Crystals that contain strontium compared by shear modulus, minimum direct gap and longitudinal speed of sound

The following table gives calculated shear modulus, minimum direct gap and longitudinal speed of sound for 18 crystals that contain strontium. The calculations used PBEsol and were carried out in the unnamed plane-wave code.

\begin{tabular}{lrrr}
\hline
crystal & shear modulus (GPa) & minimum direct gap (eV) & longitudinal speed of sound (km/s) \\
\hline
Sr2NbAlO6 (P4/mmm) & 114 & 1.1 & 7.773 \\
BaSrZr2O6 (Fm-3m) & 96 & 3.2 & 7.086 \\
SrTi2PbO6 (Pmm2) & 72 & 2.2 & 5.718 \\
Sr3MgO4 (P4/mmm) & 61 & 3.0 & 6.106 \\
SrCaO2 (P-3m1) & 52 & 3.3 & 6.164 \\
Sr3TeO6 (R-3) & 42 & 3.7 & 5.385 \\
SrCaCd4P4 (C2/m) & 37 & 0.8 & 4.632 \\
SrCaCd4As4 (C2/m) & 31 & 0.2 & 3.990 \\
Sr2ZnAsP (Cmc2\_1) & 30 & 0.5 & 4.463 \\
SrCd2F6 (P-3m1) & 30 & 4.0 & 4.854 \\
SrCaH4 (Pmn2\_1) & 29 & 3.5 & 5.394 \\
SrSeO3 (P2\_1/m) & 27 & 3.6 & 4.391 \\
SrZnF4 (Cmc2\_1) & 27 & 4.7 & 4.778 \\
Sr2Nb2O7 (C2/m) & 23 & 4.2 & 5.309 \\
Sr3Si2Sb4 (C2/c) & 22 & 0.4 & 3.728 \\
SrBiBrO2 (Cmcm) & 22 & 3.4 & 3.299 \\
SrSnS2 (P2\_1/c) & 19 & 1.1 & 3.745 \\
Na2SrCdSb2 (Pmc2\_1) & 15 & 0.2 & 3.323 \\
\hline
\end{tabular}

The shear modulus spans a range from 15 GPa for Na2SrCdSb2 up to 114 GPa for Sr2NbAlO6. Sorting by longitudinal speed of sound and by shear modulus gives broadly similar orders, since crystals with a higher longitudinal speed of sound tend to have a higher shear modulus. When Sr2Nb2O7 and SrCaCd4As4 are compared, the tendency is reversed: Sr2Nb2O7 has the higher longitudinal speed of sound, 5.309 km/s against 3.990 km/s, yet its shear modulus is lower, 23 GPa against 31 GPa.